Calculated with PET-MAD-S 1.6 in UPET 0.3.1: Debye temperature, elastic constant C33 and elastic constant C44 for 9 crystals that contain silicon.

| crystal | elastic Debye temperature (K) | C33 (GPa) | C44 (GPa) |
|---|---|---|---|
| TaSiC2 (P-4m2) | 476 | 312.26 | 81 |
| Si7Ge2Sn7 (P3m1) | 277 | 118.87 | 23 |
| TiNbSiC (R3m) | 600 | 354.07 | 117 |
| NbWSi2Ge2 (P4mm) | 540 | 409.77 | 168 |
| Si3Ge (P-4m2) | 490 | 132.63 | 64 |
| TaVSi2 (R-3m) | 404 | 192.59 | 121 |
| LaZn3Si2 (P6/mmm) | 275 | 146.14 | 21 |
| Zr2SiN4 (I-42d) | 585 | 327.84 | 114 |
| TaWSiC (P3m1) | 468 | 416.69 | 188 |

Crystals with a higher elastic constant C44 mostly have a higher elastic constant C33, with some exceptions. Compare TaVSi2 and Zr2SiN4. TaVSi2 has a higher elastic constant C44 (121 GPa vs 114 GPa), but its elastic constant C33 is lower: 192.59 GPa vs 327.84 GPa. For the 3 crystals that contain carbon, mean elastic constant C33 is 361.01 GPa. For all others it is 221.31 GPa.